Formation energy, mean nearest-neighbour distance and bulk modulus in crystals that contain silicon

For this comparison I took 10 crystals that contain silicon and calculated their formation energy, mean nearest-neighbour distance and bulk modulus with PBE, using the unnamed code. No calculation lies behind the mean atomic mass. The formula fixes it.

| crystal | formation energy (eV/atom) | mean nearest-neighbour distance (Å) | mean atomic mass (u) | bulk modulus (GPa) |
|---|---|---|---|---|
| ZrHfSiGe (Pmma) | -0.52 | 2.74 | 92.6 | 113.11 |
| Si2GeSn (P4/mmm) | 0.40 | 2.72 | 61.9 | 72.23 |
| Pt2SiGe (P4/mmm) | -0.15 | 2.72 | 122.7 | 161.98 |
| Pd2SiGe (P4/mmm) | -0.24 | 2.70 | 78.4 | 137.58 |
| ZrVSi2 (Pmmm) | -0.34 | 2.65 | 49.6 | 132.07 |
| Si2Ge3Sn (Cmc2_1) | 0.05 | 2.46 | 65.5 | 63.45 |
| SiGe (Pmma) | 0.02 | 2.42 | 50.4 | 74.01 |
| Si5Ge (P3m1) | 0.01 | 2.37 | 35.5 | 83.86 |
| Co4SiGe3 (R3) | -0.28 | 2.35 | 60.2 | 167.52 |
| SiGe2SnO8 (Pm) | -1.77 | 1.88 | 35.0 | 210.83 |

- Crystals with a higher formation energy mostly turn out to have a lower bulk modulus.
- Pt2SiGe and ZrHfSiGe break the pattern. With -0.15 eV/atom, Pt2SiGe has the higher formation energy (against -0.52 eV/atom for ZrHfSiGe), while its bulk modulus of 161.98 GPa is higher than the 113.11 GPa of ZrHfSiGe.
- If I sort the table by formation energy, Si2GeSn comes out on top at 0.40 eV/atom and SiGe2SnO8 at the bottom at -1.77 eV/atom.